### Calculated lattice parameter a and band gap of crystals of space group I-42d that contain sulfur

Below are 6 crystals of space group I-42d that contain sulfur with their lattice parameter a and band gap, all calculated with vdW-DF3-opt2 using Quantum ESPRESSO.

<table>
<tr><th>crystal</th><th>a (Å)</th><th>band gap (eV)</th></tr>
<tr><td>NaGaS2</td><td>6.36</td><td>2.440</td></tr>
<tr><td>KGaS2</td><td>6.94</td><td>2.372</td></tr>
<tr><td>AgGaS2</td><td>5.73</td><td>0.842</td></tr>
<tr><td>GaCuS2</td><td>5.32</td><td>0.665</td></tr>
<tr><td>Cd2SeS</td><td>6.02</td><td>0.574</td></tr>
<tr><td>GaAuS2</td><td>5.66</td><td>0.000</td></tr>
</table>

Where the lattice parameter a is larger, the band gap tends to be larger as well. Compare KGaS2 and NaGaS2: KGaS2 has the larger lattice parameter a (6.94 Å, 6.36 Å), but the smaller band gap (2.372 eV, 2.440 eV). The largest lattice parameter a belongs to KGaS2, at 6.94 Å, and the smallest lattice parameter a to GaCuS2, at 5.32 Å.